Table of band gap and lattice parameter c for crystals of space group Fmm2 that contain bromine

Here we look at 14 crystals of space group Fmm2 that contain bromine. Their band gap and lattice parameter c were calculated with PBEsol in VASP 6.6.1 and are given in the table. We list the mean atomic mass for reference. It is worked out from the formula, not from the calculations.

\begin{tabular}{lrrr}
\hline
crystal & mean atomic mass (u) & band gap (eV) & c (Å) \\
\hline
Na3SbAs2Br2 & 62.5 & 0.000 & 7.23 \\
Rb2SnI3Br3 & 101.1 & 0.247 & 11.20 \\
Cs2SnI3Br3 & 111.7 & 0.284 & 11.34 \\
Rb2InAgBr3Cl3 & 74.0 & 0.331 & 10.60 \\
Ag3SBr & 87.1 & 0.331 & 9.80 \\
Cs2Tl2Br3Cl3 & 102.1 & 0.362 & 11.30 \\
Cs2AgAuBr5Cl & 100.6 & 0.424 & 10.52 \\
Cs2AgAuBr3Cl3 & 91.7 & 0.435 & 11.21 \\
Cs2In2Br3Cl3 & 84.2 & 0.784 & 11.15 \\
Cs2Ga2Br3Cl3 & 75.1 & 0.832 & 10.68 \\
Cs2Al2Br3Cl3 & 66.6 & 1.270 & 10.73 \\
Cs2SnBr3Cl3 & 81.2 & 1.637 & 10.63 \\
Cs2Pb2Br5Cl & 111.5 & 1.685 & 11.50 \\
Cs2TeBr3Cl3 & 82.2 & 2.098 & 10.71 \\
\hline
\end{tabular}

Cs2Pb2Br5Cl has the largest lattice parameter c here, 11.50 Å, while Na3SbAs2Br2 has the smallest lattice parameter c, 7.23 Å. The mean atomic mass and the lattice parameter c mostly rise together here. The tendency does not hold everywhere. Compare Ag3SBr and Cs2Al2Br3Cl3: the mean atomic mass is 87.1 u for Ag3SBr and 66.6 u for Cs2Al2Br3Cl3, while the lattice parameter c is 9.80 Å for Ag3SBr and 10.73 Å for Cs2Al2Br3Cl3, so the lattice parameter c of Ag3SBr is smaller. The tendency does not hold for Cs2AgAuBr5Cl and Cs2TeBr3Cl3 either. The mean atomic mass is higher for Cs2AgAuBr5Cl (100.6 u) than for Cs2TeBr3Cl3 (82.2 u), but the lattice parameter c of Cs2AgAuBr5Cl is smaller, 10.52 Å as opposed to 10.71 Å. Along Cs2Al2Br3Cl3 10.73 Å, Cs2Ga2Br3Cl3 10.68 Å, Cs2In2Br3Cl3 11.15 Å, Cs2Tl2Br3Cl3 11.30 Å, where a single element moves down its group, the lattice parameter c follows no steady direction. The 10 crystals that contain caesium have a mean lattice parameter c of 10.98 Å, the others one of 9.71 Å.

Band gaps calculated with PBEsol are usually smaller than measured ones.